Crystals of three elements, calculated Fermi velocity and volume per atom

Calculated values (PBE, GPAW) of the Fermi velocity and volume per atom for 16 crystals of three elements follow.

| crystal | structure | mean Fermi velocity (×10⁵ m/s) | volume per atom (Å³) |
|---|---|---|---|
| SiGeSn2 | R3m | 5.042 | 28.99 |
| GaAuTe2 | R-3m | 8.261 | 24.89 |
| TaSiGe2 | P-4m2 | 3.434 | 24.03 |
| AuSbS2 | C2/m | 7.730 | 22.06 |
| CuAgSn2 | P-3m1 | 10.242 | 21.58 |
| ScAgSe2 | P4/mmm | 5.076 | 21.50 |
| TaWSb2 | P-6m2 | 3.515 | 20.58 |
| MgCuSb | half-Heusler | 6.606 | 20.31 |
| Ti2AlAs | Imm2 | 2.363 | 16.76 |
| Li2InRh | F-43m | 7.327 | 15.81 |
| AlCuAg2 | I-4m2 | 10.082 | 15.64 |
| LiAgPd2 | Heusler | 3.638 | 15.55 |
| Ta2SiC | Pmm2 | 3.127 | 14.60 |
| CuIr2W | P4/mmm | 5.163 | 14.32 |
| ZrAlC2 | P4/mmm | 4.367 | 11.75 |
| AlNi2Si | P4/mmm | 7.724 | 11.59 |

Fermi velocity ranges from 2.363 ×10⁵ m/s for Ti2AlAs to 10.242 ×10⁵ m/s for CuAgSn2. Knowing the volume per atom of a crystal in this table says little about its Fermi velocity. Compare ZrAlC2 and AlNi2Si: volume per atom 11.75 Å³ and 11.59 Å³, Fermi velocity 4.367 ×10⁵ m/s and 7.724 ×10⁵ m/s. Similar in one, clearly apart in the other. The 3 crystals that contain tantalum have a mean Fermi velocity of 3.359 ×10⁵ m/s, the others one of 6.432 ×10⁵ m/s.